# Computed density, minimum optical phonon frequency, mean nearest-neighbour distance and maximum zone-centre phonon frequency without LO shift, crystals that contain calcium

We calculate the density, minimum optical phonon frequency, mean nearest-neighbour distance and maximum zone-centre phonon frequency without LO shift of 8 crystals that contain calcium with MACE-MPA-0, using MACE, and collect the results in the table below.

| crystal | density (g/cm³) | min. optical phonon at Γ (cm⁻¹) | mean nearest-neighbour distance (Å) | max. phonon at Γ, no LO shift (cm⁻¹) |
|---|---|---|---|---|
| CaGe2Sn2 (P-3m1) | 5.2 | 57 | 2.883 | 137.44 |
| Ca2AuAs (Heusler) | 6.1 | 78 | 3.150 | 166.89 |
| Ca2MgS3 (Cc) | 1.9 | 58 | 2.565 | 291.74 |
| Ca2NbSbO6 (P4/mmm) | 4.6 | −160 | 2.201 | 569.06 |
| Ca2AgIO6 (Fm-3m) | 4.9 | −230 | 2.138 | 671.21 |
| CaTi2SnO6 (P4/mmm) | 4.9 | −178 | 2.109 | 737.97 |
| Ca2HfRuO6 (I4/m) | 6.0 | −130 | 2.102 | 780.14 |
| CaMgTi2O6 (I-42m) | 3.9 | −204 | 2.030 | 834.69 |

Crystals with a higher maximum zone-centre phonon frequency without LO shift mostly have a smaller mean nearest-neighbour distance. Compare Ca2AuAs with CaGe2Sn2: Ca2AuAs has the higher maximum zone-centre phonon frequency without LO shift, 166.89 cm⁻¹ against 137.44 cm⁻¹, while its mean nearest-neighbour distance of 3.150 Å is larger than the 2.883 Å of CaGe2Sn2. Of all crystals in the table, Ca2AuAs has the largest mean nearest-neighbour distance (3.150 Å) and CaMgTi2O6 the smallest (2.030 Å). If a row shows a negative frequency, read it as an imaginary one. It means the structure does not hold in this form.